## Calculated maximum shift of a host atom, outward shift of the neighbours and density of states near the Fermi level of point defects in crystals that contain nitrogen

The following values are calculated, not measured: maximum shift of a host atom, outward shift of the neighbours and density of states near the Fermi level for 10 point defects in crystals that contain nitrogen, obtained with PBE in the unnamed code.

| crystal | crystal structure | defect | max. shift of a host atom (Å) | mean outward shift of neighbours (Å) | DOS within 0.4 eV of the Fermi level (states/eV per atom) |
|---|---|---|---|---|---|
| Fe8CN | Fm-3m | C-on-N antisite, cell of 40 atoms | 0.021 | −0.001 | 1.074 |
| Nb2CN | P3m1 | C vacancy, cell of 35 atoms | 0.312 | −0.058 | 0.576 |
| VW2N3 | Amm2 | N vacancy (next to 4 V and 2 W), cell of 29 atoms | 0.052 | 0.024 | 0.462 |
| HfW5N6 | P-31m | W vacancy (site 1 of 3), cell of 35 atoms | 0.296 | 0.079 | 0.339 |
| HfN | I4/mmm | N vacancy, +0.75% biaxial strain in the (001) plane, cell of 31 atoms | 0.033 | −0.011 | 0.333 |
| Ta2NbVN4 | Cm | Ta vacancy (site 1 of 2), cell of 23 atoms | 0.142 | 0.090 | 0.279 |
| NbN | NiAs type | Nb vacancy, cell of 35 atoms | 0.111 | 0.093 | 0.272 |
| Zr2CN | P4/mmm | Zr vacancy (next to 5 C and 1 N), cell of 47 atoms | 0.160 | 0.086 | 0.268 |
| Hf4AlN3 | P6_3/mmc | Al-on-N antisite (site 1 of 2), cell of 48 atoms | 0.328 | 0.207 | 0.258 |
| Ti2AlN3 | C2/m | Al vacancy, cell of 35 atoms | 0.169 | 0.143 | 0.247 |

The density of states near the Fermi level and the outward shift of the neighbours broadly move in opposite directions. Crystals with a higher density of states near the Fermi level mostly have a smaller outward shift of the neighbours. Compare the N vacancy in VW2N3 with the N vacancy in HfN. The density of states near the Fermi level is 0.462 states/eV per atom for the N vacancy in VW2N3 and 0.333 states/eV per atom for the N vacancy in HfN, so it is higher for the N vacancy in VW2N3, yet the outward shift of the neighbours of the N vacancy in VW2N3, 0.024 Å, is larger than the −0.011 Å of the N vacancy in HfN. The highest density of states near the Fermi level in the table belongs to the C-on-N antisite in Fe8CN (1.074 states/eV per atom), and the lowest to the Al vacancy in Ti2AlN3 (0.247 states/eV per atom). The 3 crystals that contain carbon have a mean density of states near the Fermi level of 0.639 states/eV per atom, against 0.313 states/eV per atom for the others.